Minimum optical phonon frequency, transverse speed of sound, bulk modulus and elastic constant C44 of crystals that contain copper

The following table gives calculated minimum optical phonon frequency, transverse speed of sound, bulk modulus and elastic constant C44 for 11 crystals that contain copper. The calculations used PET-OMat-S and were carried out in UPET.

| crystal | structure | min. optical phonon at Γ (cm⁻¹) | transverse speed of sound (km/s) | bulk modulus (GPa) | C44 (GPa) |
|---|---|---|---|---|---|
| Co3Cu | P4/mmm | 140 | 2.988 | 171 | 123.48 |
| Cu8Pt | I4/mmm | 113 | 2.206 | 153 | 76.66 |
| CuRu3 | P-6m2 | 107 | 3.297 | 237 | 95.22 |
| Cu7Pd | Fm-3m | 98 | 2.315 | 141 | 74.00 |
| TaCuRhRu | P4mm | 97 | 2.482 | 216 | 86.80 |
| Cu2Ir | CdI2 type | 85 | 2.469 | 202 | 60.91 |
| Mn2FeCuSb2 | R3m | 76 | 2.328 | 90 | 39.80 |
| CsCu4As3 | P4/mmm | 49 | 1.700 | 37 | 19.89 |
| CoNi4Cu5 | P-6m2 | 38 | 2.804 | 176 | 51.92 |
| In2CuAuSn4 | P-3m1 | 33 | 1.149 | 32 | 11.77 |
| CdCu2O3 | P6_3mc | 21 | 1.541 | 110 | 9.08 |

The table shows a positive tendency between minimum optical phonon frequency and elastic constant C44. A higher minimum optical phonon frequency mostly comes with a higher elastic constant C44. When Cu8Pt and CuRu3 are compared, the tendency is reversed: Cu8Pt has the higher minimum optical phonon frequency, 113 cm⁻¹ against 107 cm⁻¹, yet its elastic constant C44 is lower, 76.66 GPa against 95.22 GPa. The highest minimum optical phonon frequency in the table belongs to Co3Cu, and the lowest minimum optical phonon frequency belongs to CdCu2O3.